### Computed values of density, Fermi velocity and volume per atom for crystals that contain yttrium

The table below lists the density, Fermi velocity and volume per atom of 7 crystals that contain yttrium, as calculated with optB86b-vdW in VASP. The mean atomic mass is obtained from the formula, not from the computational results.

| crystal | structure | mean atomic mass (u) | density (g/cm³) | mean Fermi velocity (×10⁵ m/s) | volume per atom (Å³) |
|---|---|---|---|---|---|
| YMg | CsCl type | 56.6 | 3.510 | 2.92 | 26.78 |
| YZn | CsCl type | 77.1 | 5.759 | 2.94 | 22.24 |
| YHF | half-Heusler | 36.3 | 4.641 | 4.37 | 12.99 |
| YCu | CsCl type | 76.2 | 6.184 | 5.79 | 20.47 |
| YSn3 | Cu3Au type | 111.3 | 7.187 | 7.00 | 25.71 |
| YBi | rock salt | 148.9 | 7.988 | 7.22 | 30.96 |
| YZrN2 | R-3m | 52.0 | 6.624 | 8.17 | 13.04 |

At the upper end of the range of Fermi velocities stands YZrN2 with 8.17 ×10⁵ m/s, and at the lower end YMg with 2.92 ×10⁵ m/s. A higher density is usually accompanied by a higher Fermi velocity in this table. An exception is YZn compared with YHF. Its density is higher: 5.759 g/cm³ versus 4.641 g/cm³. Its Fermi velocity is lower: 2.94 ×10⁵ m/s versus 4.37 ×10⁵ m/s.